For each of 11 films with (001) faces, the band gap, electron affinity and ionisation energy were calculated with PBE+D3 using CP2K 2026.2 and are given in the table below. Before these calculations, all structures had been relaxed with PBEsol.

```
crystal,crystal structure,film,band gap (eV),electron affinity (eV),ionisation energy (eV)
Al2O3(001),C2/m,10.9 Å,2.697,4.0,6.7
Na3PS4(001),I-43m,17.3 Å,2.358,3.5,5.8
Hg2P3Cl(001),C2/c,3.7 Å,1.933,3.4,5.3
LaGaO3(001),Pnma,5.5 Å,2.466,2.9,5.4
Mg2ZnO3(001),Immm,17.9 Å,1.381,2.8,4.2
LiAlO2(001),P4_12_12,6.3 Å,3.893,2.6,6.5
MgSiO3(001),C2/c,4.9 Å,3.324,2.5,5.8
Mg5Zn2O7(001),C2/m,13.2 Å,1.968,2.4,4.4
BaI2(001),Pnma,21.1 Å,3.525,1.8,5.3
BaCl2(001),Pnma,18.7 Å,5.115,1.5,6.6
KCl(001),rock salt,15.6 Å,5.107,1.2,6.3
```

Crystals with a larger band gap mostly have a higher ionisation energy as well. Compare BaI2(001) and Na3PS4(001). The band gap is 3.525 eV for BaI2(001) and 2.358 eV for Na3PS4(001), and the ionisation energy is 5.3 eV for BaI2(001) and 5.8 eV for Na3PS4(001). The crystal with the larger band gap thus has the lower ionisation energy, against the tendency. The comparison of KCl(001) with Al2O3(001) gives another exception. The values of band gap are 5.107 eV for KCl(001) and 2.697 eV for Al2O3(001), and those of ionisation energy are 6.3 eV and 6.7 eV. The band gap of KCl(001) is thus larger, while its ionisation energy is lower. The ionisation energy ranges from 4.2 eV for Mg2ZnO3(001) to 6.7 eV for Al2O3(001).